### Density of states near the Fermi level and work function for a set of films with (001) faces

Below are 7 films with (001) faces with their density of states near the Fermi level and work function. I computed every value in SIESTA at the vdW-DF level. The structures used here had already been relaxed with PBEsol.

| crystal | crystal structure | film | DOS within 0.2 eV of the Fermi level (states/eV per atom) | work function (eV) |
|---|---|---|---|---|
| Ir(001) | – | 10 Å, Ir at the surface | 1.03 | 5.123 |
| AlMoB(001) | Cmcm | 7.7 Å | 0.50 | 4.158 |
| CoCuTe4(001) | P2_1/c | 9.5 Å | 0.66 | 4.621 |
| TiN(001) | rock salt | 4.2 Å | 0.50 | 2.417 |
| Pt2Ir3(001) | – | 10 Å, Pt at the surface | 1.16 | 5.424 |
| Ni2Pd(001) | C2/c | 8.4 Å | 1.64 | 4.996 |
| PdSi(001) | Pmmn | 10.0 Å | 0.20 | 3.921 |

I find the highest density of states near the Fermi level for Ni2Pd(001) (1.64 states/eV per atom) and the lowest density of states near the Fermi level for PdSi(001) (0.20 states/eV per atom). Crystals with a higher density of states near the Fermi level mostly have a larger work function as well. TiN(001) has a higher density of states near the Fermi level than PdSi(001) (0.50 states/eV per atom against 0.20 states/eV per atom), yet its work function is smaller (2.417 eV against 3.921 eV).